## Table: maximum gap near the Fermi level and defect formation energy for point defects in crystals that contain zinc

For 10 point defects in crystals that contain zinc, the maximum gap near the Fermi level and defect formation energy were computed with PBE in SIESTA 5.4.2. The table shows them.

| crystal | crystal structure | defect | max. gap near the Fermi level (eV) | defect formation energy (eV) |
|---|---|---|---|---|
| ZnHg2S3 | P3m1 | Hg interstitial, cell of 25 atoms | 0.29 | 2.0 |
| Zn5CdSe2S4 | P3m1 | Cd-on-S antisite (site 4 of 4), cell of 36 atoms | 1.56 | 5.4 |
| Zn4TeSe2S | P3m1 | Se interstitial, cell of 33 atoms | 0.81 | 1.9 |
| MgZnO2 | P3m1 | O vacancy (next to 3 Mg and 1 Zn), cell of 35 atoms | 1.69 | 5.3 |
| Zn2TeSe | P3m1 | Te interstitial, cell of 37 atoms | 0.49 | 2.8 |
| MgZn4Cd3O8 | P3m1 | O vacancy (site 5 of 8), cell of 47 atoms | 0.43 | 3.8 |
| Mg2ZnO3 | P-3m1 | O vacancy (next to 6 Mg), cell of 23 atoms | 1.00 | 6.7 |
| Zn4Te2SeS | P3m1 | S-on-Te antisite (site 2 of 2), cell of 32 atoms | 0.39 | −0.8 |
| Zn2GeSnN4 | Pc | Zn vacancy (site 2 of 2), cell of 31 atoms | 0.79 | 5.1 |
| HfZn2SnO6 | R3 | Hf vacancy, cell of 39 atoms | 2.26 | 15.7 |

The defect formation energy ranges from −0.8 eV for the S-on-Te antisite in Zn4Te2SeS to 15.7 eV for the Hf vacancy in HfZn2SnO6. On the whole, the maximum gap near the Fermi level is larger where the defect formation energy is higher. Compare the O vacancy in MgZn4Cd3O8 with the Se interstitial in Zn4TeSe2S: defect formation energy 3.8 eV against 1.9 eV, maximum gap near the Fermi level 0.43 eV against 0.81 eV. The defect formation energy of the O vacancy in MgZn4Cd3O8 is higher, and still its maximum gap near the Fermi level is smaller. A further exception is the O vacancy in Mg2ZnO3 compared with the O vacancy in MgZnO2. The O vacancy in Mg2ZnO3 has the higher defect formation energy (6.7 eV versus 5.3 eV), while its maximum gap near the Fermi level of 1.00 eV is smaller than that of the O vacancy in MgZnO2, which is 1.69 eV. For the 4 crystals that contain oxygen, the defect formation energy averages 7.9 eV. The remaining crystals average 2.7 eV. The defects are neutral, and their energies are for atoms exchanged with the pure elements.